Fermi velocity, mean nearest-neighbour distance and longitudinal speed of sound computed for crystals of space group F-43m

Calculations with r2SCAN in GPAW 26.7.0 yielded the Fermi velocity, mean nearest-neighbour distance and longitudinal speed of sound of 6 crystals of space group F-43m, which are listed below.

```
crystal,mean Fermi velocity (×10⁵ m/s),mean nearest-neighbour distance (Å),longitudinal speed of sound (km/s)
Li2AlPd,9.0,2.633,5.2
Li2AlPt,9.1,2.612,4.5
Li2CuSn,10.2,2.717,4.5
Li2InNi,7.1,2.670,4.4
LiMgPtSn,10.1,2.793,4.3
Li2CuPb,10.3,2.772,3.5
```

Of all entries, Li2AlPd shows the highest longitudinal speed of sound, 5.2 km/s, and Li2CuPb the lowest, 3.5 km/s. In general, a higher longitudinal speed of sound is accompanied by a smaller mean nearest-neighbour distance. An exception is Li2AlPd: its longitudinal speed of sound (5.2 km/s) is higher than that of Li2AlPt (4.5 km/s), yet its mean nearest-neighbour distance (2.633 Å) is larger than that of Li2AlPt (2.612 Å).